Mean nearest-neighbour distance, band gap and density for a set of crystals that contain scandium

The table below lists the mean nearest-neighbour distance, band gap and density of 9 crystals that contain scandium, calculated with PBE in Quantum ESPRESSO. The densities should be read as slightly low, since PBE usually gives volumes a little larger than measured.

```
crystal             mean nearest-neighbour distance (Å)  band gap (eV)  density (g/cm³)
Sc2Al3InN6 (C2/m)                                2.1594            2.0             4.89
Cs2KScH6 (Fm-3m)                                 2.3431            2.8             2.86
LaSc2AlO6 (P3m1)                                 2.1536            3.1             4.85
La4Lu2ScAlO12 (Cm)                               2.1257            3.5             6.77
ScAl5N6 (P31m)                                   1.9130            3.9             3.26
LiScO2 (P-6m2)                                   2.0570            3.1             3.02
Sc5Si3 (P6_3/mcm)                                2.7504            0.0             3.26
La3Sc2InN6 (P3m1)                                2.4142            0.6             6.41
ScSi3 (Cu3Au type)                               2.8042            0.0             3.44
```

When only the 4 crystals that contain aluminium are considered, the mean band gap is 3.1 eV. The rest average 1.3 eV. A larger mean nearest-neighbour distance mostly goes together with a smaller band gap in this table. Exceptions exist, such as Cs2KScH6 compared with Sc2Al3InN6. The mean nearest-neighbour distance of Cs2KScH6 (2.3431 Å) is larger than that of Sc2Al3InN6 (2.1594 Å), but its band gap (2.8 eV) is larger than 2.0 eV.